**Computed values of maximum gap near the Fermi level and maximum shift of a host atom for point defects in crystals that contain aluminium**

The table below lists the maximum gap near the Fermi level and maximum shift of a host atom of 11 point defects in crystals that contain aluminium. All values were calculated with LDA using CP2K.

| crystal | crystal structure | defect | max. gap near the Fermi level (eV) | max. shift of a host atom (Å) |
|---|---|---|---|---|
| Al4AsP3 | I-42m | P-on-As antisite, −0.5% biaxial strain in the (001) plane, cell of 40 atoms | 1.37 | 0.06 |
| ScAlN2 | R-3m | Sc vacancy, +2% biaxial strain in the (0001) plane, cell of 31 atoms | 0.80 | 0.12 |
| Al4SbAs2P | P-42m | As-on-Sb antisite, cell of 64 atoms | 0.72 | 0.13 |
| Al2GaAs3 | P3m1 | Ga interstitial, cell of 25 atoms | 0.60 | 0.18 |
| Al2GaInSb4 | I-42m | Ga-on-Al antisite, cell of 32 atoms | 0.58 | 0.01 |
| AlP | wurtzite | P-on-Al antisite, cell of 36 atoms | 0.56 | 0.06 |
| Ga3AlAs4 | P3m1 | Ga vacancy (site 3 of 3), cell of 31 atoms | 0.46 | 0.31 |
| Al3In4Sb7 | Cm | Al vacancy (site 1 of 3), cell of 41 atoms | 0.41 | 0.39 |
| GaAlSb2 | Pm | Ga vacancy (site 2 of 3), cell of 23 atoms | 0.39 | 0.34 |
| Al2AsP | P-4m2 | As vacancy, cell of 31 atoms | 0.35 | 0.38 |
| AlGa5Sb2As4 | Cm | Ga vacancy (site 4 of 5), cell of 23 atoms | 0.29 | 0.21 |

As a rule, though not without exceptions, the crystals with the larger maximum shifts of a host atom are those with the smaller maximum gaps near the Fermi level. An exception is provided by the Sc vacancy in ScAlN2 and the Ga-on-Al antisite in Al2GaInSb4. The maximum shift of a host atom is larger for the Sc vacancy in ScAlN2, at 0.12 Å compared with 0.01 Å, yet the maximum gap near the Fermi level of the Sc vacancy in ScAlN2 is larger, at 0.80 eV compared with 0.58 eV.